### Calculated elastic constant C33 and elastic constant C12 of crystals of space group R3m

We calculated the elastic constant C33 and elastic constant C12 of 7 crystals of space group R3m. The calculations used PET-MAD-S 1.6 and were run in UPET.

```
crystal,C33 (GPa),C12 (GPa)
Be3Cd4Te6Se,95.47,29
GaIn4Sb2As3,101.09,33
Al8Bi4As3P,115.81,33
Al3B2Sb3As2,170.01,38
ZrHfGeN,335.96,113
WMoC,448.38,199
AlInB2N4,653.21,255
```

AlInB2N4 has the highest elastic constant C33 in the table, 653.21 GPa. Be3Cd4Te6Se has the lowest, 95.47 GPa. In general, a higher elastic constant C33 goes with a higher elastic constant C12. The 3 crystals that contain arsenic have a mean elastic constant C33 of 128.97 GPa. The others have a mean of 383.25 GPa.